Gathered in the table are 9 sheets that contain indium, together with their mean nearest-neighbour distance and band gap as calculated with VASP 6.6.1 using PBE.

```
crystal,mean nearest-neighbour distance (Å),band gap (eV)
NaGa3In2O6,1.97,0.0
AlIn2Se2S,2.50,1.8
In4TeS5,2.63,0.0
In3TeSeS,2.66,1.4
In4TeSe2S,2.66,1.4
In4Te3S,2.75,1.2
ScInTeSe2,2.78,0.3
InBi3Te3Se3,2.90,0.7
InSb,2.99,0.0
```

No consistent connection between the mean nearest-neighbour distance and the band gap emerges from these data. The mean nearest-neighbour distance spans the range from 1.97 Å for NaGa3In2O6 to 2.99 Å for InSb.